Below we give the volume per atom, minimum direct gap and lattice parameter c for 9 crystals of space group P-3, as calculated with PBEsol in Quantum ESPRESSO 7.5. The results do not establish that every crystal here can be made, and some are known only from calculations.

| crystal | volume per atom (Å³) | minimum direct gap (eV) | c (Å) |
|---|---|---|---|
| CsSbP2O8 | 15.7 | 3.3 | 9.2199 |
| BaIn2Si2O8 | 16.8 | 3.2 | 8.3894 |
| BaSc2Si2O8 | 16.4 | 4.7 | 8.1923 |
| BaGa2Si2O8 | 15.2 | 4.3 | 8.0210 |
| BaAl2Si2O8 | 14.6 | 5.1 | 7.8399 |
| K2SnAs2S6 | 25.2 | 1.6 | 7.2192 |
| Tl2SnAs2S6 | 24.8 | 1.2 | 7.1346 |
| K2TeO3 | 19.8 | 3.7 | 6.9608 |
| Na2SnAs2S6 | 22.3 | 1.5 | 6.6444 |

A larger minimum direct gap mostly goes with a smaller volume per atom in this set. Compared with CsSbP2O8, BaSc2Si2O8 has a larger minimum direct gap (4.7 eV against 3.3 eV), yet a larger volume per atom (16.4 Å³ against 15.7 Å³), contrary to the trend. In the series BaAl2Si2O8 5.1 eV, BaGa2Si2O8 4.3 eV, BaIn2Si2O8 3.2 eV, one element moves down its group of the periodic table, and the minimum direct gap decreases with every step.